## Calculated density, formation energy and lattice parameter a of crystals of space group P6_3mc that contain tellurium

Listed here are 6 crystals of space group P6_3mc that contain tellurium with their density, formation energy and lattice parameter a. I obtained every value from PET-OMat-S+D3(BJ) calculations run in UPET.

| crystal | density (g/cm³) | formation energy (eV/atom) | a (Å) |
|---|---|---|---|
| Ga2TeSe | 5.272 | -0.408 | 3.9394 |
| MoTeSe | 7.685 | -0.461 | 3.3898 |
| GaInTe2 | 5.614 | -0.281 | 4.2041 |
| MoTeS | 6.971 | -0.607 | 3.3226 |
| ZnTe | 5.679 | -0.387 | 4.3000 |
| ZnPbTe2 | 6.427 | -0.175 | 4.3367 |

As a rule, a higher formation energy goes with a larger lattice parameter a in this table, with some exceptions. The tendency does not hold for GaInTe2 and ZnTe. Although GaInTe2 has the higher formation energy, -0.281 eV/atom compared with -0.387 eV/atom, its lattice parameter a of 4.2041 Å is smaller than the 4.3000 Å of ZnTe. The lattice parameter a is largest for ZnPbTe2 and smallest for MoTeS.